**Calculated volume per atom and formation energy for crystals that contain indium**

This table gives calculated volume per atom and formation energy of 13 crystals that contain indium. The calculations were done with RPBE+D3 in GPAW 26.7.0.

| crystal | volume per atom (Å³) | formation energy (eV/atom) |
|---|---|---|
| AlInO3 (R3c) | 10.6 | -2.1488 |
| AlInO3 (R32) | 10.9 | -2.1094 |
| BaNaIn3P4 (P-43m) | 29.8 | -0.2875 |
| AlInSe3 (Cc) | 27.4 | -0.7303 |
| InTe (R3m) | 36.6 | -0.3861 |
| GaInO3 (R32) | 11.7 | -1.5934 |
| NaSrIn3P4 (P-43m) | 28.1 | -0.3422 |
| GaInSb2 (P3m1) | 32.6 | -0.1359 |
| Al2GaInSe6 (P1) | 26.3 | -0.7397 |
| Al2GaInO6 (R3) | 10.1 | -2.2205 |
| AlGaIn2O6 (R3) | 11.3 | -1.8528 |
| InP (R-3m) | 26.2 | -0.1962 |
| Li2LaIn (Heusler) | 23.0 | -0.4242 |

A higher formation energy tends to come with a larger volume per atom. Compare InP and InTe. With -0.1962 eV/atom, the formation energy of InP is higher than the -0.3861 eV/atom of InTe, yet its volume per atom, 26.2 Å³, is smaller than 36.6 Å³.